### Table of volume per atom, maximum zone-centre phonon frequency without LO shift and density for crystals that contain copper

Calculated values of volume per atom, maximum zone-centre phonon frequency without LO shift and density for 13 crystals that contain copper follow. Method: PBE+D4. Program: CP2K 2026.2.

```
crystal,volume per atom (Å³),"max. phonon at Γ, no LO shift (cm⁻¹)",density (g/cm³)
CuHgBr2 (P-4m2),25.770,154,6.83
InCuSe2 (I-42d),24.556,220,5.69
CuAuBr2 (P-4m2),23.242,159,7.51
CaCuTeO (Pmmm),22.513,383,4.56
CuAgCl2 (P-4m2),22.288,235,4.51
CuSe3 (P4/mmm),20.910,299,5.97
CuSe (P4_2/mmc),20.841,254,5.68
CuCl (zinc blende),19.386,142,4.24
CaCuSeO (Pmmm),18.443,393,4.47
CuS (P4_2/mmc),17.762,353,4.47
InCuO2 (R-3m),14.088,645,6.20
Li2CuAs (Heusler),13.065,405,4.84
CuO (P4_2/mmc),11.083,536,5.96
```

The highest maximum zone-centre phonon frequency without LO shift belongs to InCuO2 (645 cm⁻¹), the lowest maximum zone-centre phonon frequency without LO shift to CuCl (142 cm⁻¹). The volume per atom mostly falls as the maximum zone-centre phonon frequency without LO shift rises, being smaller in crystals whose maximum zone-centre phonon frequency without LO shift is higher. CaCuTeO and CuCl run against the tendency. CaCuTeO has the higher maximum zone-centre phonon frequency without LO shift, 383 cm⁻¹ against 142 cm⁻¹, yet the larger volume per atom, 22.513 Å³ against 19.386 Å³. The 4 crystals that contain oxygen have a mean maximum zone-centre phonon frequency without LO shift of 489 cm⁻¹, the others one of 247 cm⁻¹.